## Crystals that contain tin: calculated electronic permittivity and maximum zone-centre phonon frequency without LO shift

Using PBEsol in VASP 6.6.1, we computed the electronic permittivity and maximum zone-centre phonon frequency without LO shift of 15 crystals that contain tin. The table summarizes what came out.

```
crystal     structure  electronic relative permittivity  max. phonon at Γ, no LO shift (cm⁻¹)
SnO2             Fddd                             3.024                                 936.6
ZnSnO3            R-3                             4.819                                 605.7
Ba2TiSnO6       Fm-3m                             5.312                                 751.1
TiSnO4           Cmmm                             5.802                                 760.7
La2SnPbO6         R-3                             5.196                                 588.5
GeSnO3           Amm2                             5.431                                 698.3
SrCaTiSnO6       P4mm                             4.959                                 777.3
CaHf2SnO6      P4/mmm                             5.804                                 817.1
Si2SnO6            C2                             2.828                                1059.8
KLaSn2O6       P4/mmm                             4.608                                 732.0
Mg4SiSnO8        P3m1                             3.242                                 892.1
KGaSnO4          P6_3                             3.157                                 884.7
SnTeO4           Cmmm                             7.032                                 651.5
BaSnO2         P2_1/c                             5.814                                 580.6
SnSiO4             Pc                             2.689                                1036.9
```

Of the crystals listed, Si2SnO6 has the highest maximum zone-centre phonon frequency without LO shift (1059.8 cm⁻¹) and BaSnO2 has the lowest maximum zone-centre phonon frequency without LO shift (580.6 cm⁻¹). Sorting by maximum zone-centre phonon frequency without LO shift and by electronic permittivity gives broadly opposite orders, since crystals with a higher maximum zone-centre phonon frequency without LO shift tend to have a lower electronic permittivity. When CaHf2SnO6 and ZnSnO3 are compared, the tendency is reversed: CaHf2SnO6 has the higher maximum zone-centre phonon frequency without LO shift, 817.1 cm⁻¹ against 605.7 cm⁻¹, yet its electronic permittivity is higher, 5.804 against 4.819. A second exception is TiSnO4, which has a higher maximum zone-centre phonon frequency without LO shift than La2SnPbO6 (760.7 cm⁻¹ against 588.5 cm⁻¹), yet its electronic permittivity is higher than that of La2SnPbO6 (5.802 against 5.196). Averaged over the 3 crystals that contain silicon, the maximum zone-centre phonon frequency without LO shift is 996.3 cm⁻¹, compared with 732.0 cm⁻¹ for the remaining crystals.